Computed minimum optical phonon frequency, maximum zone-centre phonon frequency without LO shift and volume per atom of crystals that contain phosphorus

We calculated the minimum optical phonon frequency, maximum zone-centre phonon frequency without LO shift and volume per atom of 16 crystals that contain phosphorus with PBE. The runs were done in VASP. The table below collects the results.

```
crystal             min. optical phonon at Γ (cm⁻¹)  max. phonon at Γ, no LO shift (cm⁻¹)  volume per atom (Å³)
SrGa2P2 (P6_3/mmc)                               50                                   303                 22.90
SiSnP2 (P3m1)                                    71                                   502                 28.16
ZnSnP2 (P-4m2)                                   81                                   319                 23.21
Ba3MgP2O (P4/mmm)                              -122                                   472                 32.65
Ga5InP6 (Cm)                                     59                                   365                 21.72
Al5P4N (Imm2)                                   109                                   634                 18.35
B3SbP2 (P3m1)                                   124                                   782                 13.89
Al3SbAsP (Cm)                                    78                                   402                 24.69
Ga4AsP3 (P-4m2)                                  77                                   362                 21.53
MgZnPI (P3m1)                                    55                                   375                 29.39
BeCdSi2P4 (I-4)                                 103                                   510                 19.16
K4BeP2 (R-3m)                                    54                                   844                 32.72
In4As3P (Pmm2)                                   47                                   288                 28.83
In5As3P2 (R3m)                                   32                                   306                 28.33
Cs2Rb2PBr (R-3m)                                 32                                   167                 51.56
NiMoP2 (P6_3/mmc)                               117                                   383                 13.57
```

- The volume per atom spans from 13.57 Å³ for NiMoP2 to 51.56 Å³ for Cs2Rb2PBr.
- Crystals with a larger volume per atom tend to have a lower minimum optical phonon frequency. The trend is not strict.
- The trend does not hold for K4BeP2 and In5As3P2. K4BeP2 has a volume per atom of 32.72 Å³, which is larger than the 28.33 Å³ of In5As3P2. Its minimum optical phonon frequency of 54 cm⁻¹ is still higher than the 32 cm⁻¹ of In5As3P2.

A negative phonon frequency in this table corresponds to an imaginary mode. This result implies that the crystal is not stable in the given structure.